**Screening of crystals that contain antimony: Young's modulus, mean nearest-neighbour distance and bulk modulus**

For each of 11 crystals that contain antimony, the Young's modulus, mean nearest-neighbour distance and bulk modulus given in the table were obtained from MACE-MPA-0 calculations carried out with MACE.

| crystal | structure | Young's modulus (GPa) | mean nearest-neighbour distance (Å) | bulk modulus (GPa) |
|---|---|---|---|---|
| Li6BiSbO8 | P2 | 121.8 | 2.0579 | 84 |
| Al6Sb3AsP2 | P31m | 81.3 | 2.4727 | 68 |
| InCo2Sb | C2/m | 135.4 | 2.5570 | 106 |
| Ni5CuSb2 | Amm2 | 135.8 | 2.5571 | 146 |
| In3SbAs2 | Cmc2_1 | 50.7 | 2.7140 | 46 |
| BiSb | P2_1/m | 28.3 | 3.0000 | 31 |
| Na2BiSbSe4 | Imma | 48.0 | 2.9615 | 35 |
| MoSb | CsCl type | 214.6 | 2.8648 | 170 |
| Al3InSb3N | R3m | 46.6 | 2.2712 | 63 |
| Al6Sb3As2P | P31m | 78.9 | 2.4860 | 65 |
| K2La2BiSb | Imm2 | 36.1 | 3.3647 | 31 |

Crystals with a higher Young's modulus tend to have a higher bulk modulus as well, although the trend is not without exceptions. An exception is In3SbAs2. Its Young's modulus (50.7 GPa) is higher than that of Al3InSb3N (46.6 GPa), yet its bulk modulus, 46 GPa, is lower than the 63 GPa of Al3InSb3N. The Young's modulus ranges from 28.3 GPa for BiSb to 214.6 GPa for MoSb.